Calculated change in volume per atom and distance to the site's neighbours for gallium-doped crystals

10 gallium-doped crystals with their change in volume per atom and distance to the site's neighbours, calculated with CHGNet 0.3.0+D3(BJ) in the chgnet package.

```
crystal     crystal structure                      defect  change in volume (%)  mean distance to neighbours (Å)
SiGe2Sn3N8               C2/m  Ga-doped, cell of 28 atoms                  -2.8                           2.0610
Na2PtO3                  Fddd  Ga-doped, cell of 24 atoms                  -1.4                           2.0497
ZrSnSe2S2                P3m1  Ga-doped, cell of 24 atoms                  -1.0                           2.5737
Cd2SnO4                  Pbam  Ga-doped, cell of 28 atoms                  -0.9                           2.1765
ZnSnN2                    R3m  Ga-doped, cell of 28 atoms                  -0.2                           1.9654
MgZn2O3                    R3  Ga-doped, cell of 24 atoms                  -0.1                           1.8933
Sr3Ti2O7               I4/mmm  Ga-doped, cell of 48 atoms                   0.0                           1.9921
SiSeS                    P3m1  Ga-doped, cell of 27 atoms                   0.5                           2.4862
Zn3Si2GeN6               P31m  Ga-doped, cell of 36 atoms                   0.9                           1.9782
SiS2                CdI2 type  Ga-doped, cell of 27 atoms                   1.9                           2.4066
```

No clear link between distance to the site's neighbours and change in volume per atom appears here. The largest distance to the site's neighbours belongs to Ga-doped ZrSnSe2S2 at 2.5737 Å, the smallest distance to the site's neighbours to Ga-doped MgZn2O3 at 1.8933 Å. The 3 crystals that contain sulfur have a mean distance to the site's neighbours of 2.4888 Å, the others 2.0166 Å.